**Results for point defects in crystals that contain oxygen: maximum atomic spin moment and gap between filled and empty levels**

Below are the maximum atomic spin moment and gap between filled and empty levels of 16 point defects in crystals that contain oxygen. They were calculated with SIESTA, using vdW-DF2. Before these calculations, the structures had been relaxed with r2SCAN.

```
crystal    crystal structure                            defect  max. spin moment of an atom (μB)  gap between filled and empty levels (eV)
MoO2                fluorite         P-doped, cell of 48 atoms                               1.7                                     0.000
LiLa2FeO6                R-3  O interstitial, cell of 41 atoms                               2.3                                     0.626
NbInO4                  P2/c        Cd-doped, cell of 24 atoms                               0.1                                     0.000
Rb3NbO8                I-42m         F-doped, cell of 24 atoms                               0.3                                     0.691
Mg5ZnO6                 C2/m         N-doped, cell of 24 atoms                               0.5                                     0.000
MoO3                  P2_1/c        Lu-doped, cell of 32 atoms                               0.8                                     0.390
YScSiO5                   C2  Y interstitial, cell of 33 atoms                               0.5                                     0.139
Ba2ZrTiO6              Fm-3m         N-doped, cell of 40 atoms                               0.7                                     0.000
MgScGaO4                Imma      Mg vacancy, cell of 27 atoms                               0.5                                     0.179
In2Si2O7                C2/m        Zn-doped, cell of 33 atoms                               0.2                                     0.000
InHO2                 Pmn2_1  F interstitial, cell of 33 atoms                               0.3                                     0.643
TaNbO5                    Pm         N-doped, cell of 28 atoms                               0.8                                     0.795
MgCdSn2O6                 R3         V-doped, cell of 40 atoms                               0.9                                     0.108
SiGe3O8                   C2                          8.33% Bi                               0.3                                     0.503
NiMoO4                  P2/c         F-doped, cell of 24 atoms                               1.4                                     0.000
LaNbO4                I4_1/a        Re-doped, cell of 48 atoms                               1.2                                     0.521
```

The maximum atomic spin moment showed no clear dependence on gap between filled and empty levels across the table. The O interstitial in LiLa2FeO6 had the largest maximum atomic spin moment in the table (2.3 μB), and Cd-doped NbInO4 had the smallest maximum atomic spin moment (0.1 μB).